Comparing band gaps in crystals that contain aluminium

We calculated the band gaps of 9 crystals that contain aluminium with PBEsol+D3, using GPAW. The results are shown in the table below. The atomic positions and cell shapes come from an earlier relaxation with PBE. The column with the mean atomic mass is different from the others, because it depends only on the formula and not on any calculation.

| crystal | structure | mean atomic mass (u) | band gap (eV) |
|---|---|---|---|
| AlGaSbAs | Pm | 73.35 | 0.000 |
| AlIn2Sb3 | I-4m2 | 103.65 | 0.000 |
| Al2In2BiSbAs2 | Pmm2 | 95.52 | 0.000 |
| AlGa3BAs5 | R3m | 62.16 | 0.000 |
| Al4BAs5 | R3m | 49.33 | 0.223 |
| GaAlSb2 | P-4m2 | 85.06 | 0.324 |
| AlInP2 | P-4m2 | 50.94 | 1.507 |
| AlGa5N6 | P3m1 | 38.30 | 2.022 |
| AlGa2InO6 | Cm | 37.72 | 2.031 |

Comparing any two crystals in the table, the one with the higher mean atomic mass will usually have the smaller band gap. This is a general pattern rather than a rule without exceptions. One exception is given by GaAlSb2 and AlGa3BAs5, with values of mean atomic mass of 85.06 u and 62.16 u and values of band gap of 0.324 eV and 0.000 eV. Here the crystal with the higher mean atomic mass, GaAlSb2, has the larger band gap. The 4 crystals that contain arsenic have a mean band gap of 0.056 eV, while the rest have a mean of 1.177 eV.